For 11 crystals that contain magnesium, we calculated band gap and mean nearest-neighbour distance with PBE in CP2K 2026.2. The results are in the table.

| crystal | band gap (eV) | mean nearest-neighbour distance (Å) |
|---|---|---|
| Mg3Sn (Cu3Au type) | 0.000 | 3.2242 |
| Mg2Cu4SiSn (P-6m2) | 0.000 | 2.4709 |
| MgAl (R-3m) | 0.000 | 3.0062 |
| MgTa (CsCl type) | 0.000 | 2.8979 |
| MgPbSe2 (I4/mcm) | 0.147 | 2.8123 |
| Mg4SiGe (P4/mmm) | 0.292 | 2.7894 |
| MgGeAs2 (I-42d) | 0.459 | 2.5258 |
| Mg3Cd2O5 (I-4m2) | 0.888 | 2.0819 |
| Mg4PdO6 (R-3c) | 1.919 | 2.0439 |
| MgZnAl4S8 (F-43m) | 2.529 | 2.4088 |
| Mg3ReH7 (P6_3/mmc) | 2.883 | 1.8501 |

In most cases, the crystal with the larger band gap has the smaller mean nearest-neighbour distance. MgPbSe2 and Mg2Cu4SiSn break the trend. With 0.147 eV, the band gap of MgPbSe2 is larger than the 0.000 eV of Mg2Cu4SiSn. The mean nearest-neighbour distance of MgPbSe2 is larger, though: 2.8123 Å against 2.4709 Å.